### Computed values for crystals that contain nickel: Young's modulus, mean nearest-neighbour distance, longitudinal speed of sound and elastic constant C12

The table below lists the Young's modulus, mean nearest-neighbour distance, longitudinal speed of sound and elastic constant C12 of 9 crystals that contain nickel, all calculated with PET-OMat-S in UPET.

```
crystal,Young's modulus (GPa),mean nearest-neighbour distance (Å),longitudinal speed of sound (km/s),C12 (GPa)
In3NiPd (P3m1),101,2.7176,4.01,66.68
Mn2NiAuSb2 (R3m),78,2.5915,3.86,69.07
FeCo2Ni2 (I4/mmm),176,2.4665,5.49,75.64
InNi3AuBi (P3m1),66,2.6627,3.50,107.63
V2CoNi2Si4 (P3m1),132,2.3471,6.44,132.64
TiNi3 (Cu3Au type),239,2.5457,6.31,151.85
CoNiRu2 (R-3m),320,2.5735,6.07,153.42
NiIr3 (P4/mmm),425,2.6368,5.18,155.07
Nb4Co4NiRu (P4/mmm),141,2.6133,5.35,179.93
```

Among the crystals in the table, Nb4Co4NiRu has the highest elastic constant C12, at 179.93 GPa, and In3NiPd the lowest, at 66.68 GPa. In general, the Young's modulus is higher where the elastic constant C12 is higher, with some exceptions. The comparison of InNi3AuBi with In3NiPd runs against this pattern. Although InNi3AuBi has a higher elastic constant C12 (107.63 GPa versus 66.68 GPa), its Young's modulus of 66 GPa is lower than that of In3NiPd (101 GPa). Another case that runs against the tendency involves V2CoNi2Si4 and FeCo2Ni2. The elastic constant C12 is higher for V2CoNi2Si4, at 132.64 GPa, than for FeCo2Ni2, at 75.64 GPa, whereas the Young's modulus is lower for V2CoNi2Si4 (132 GPa) than for FeCo2Ni2 (176 GPa).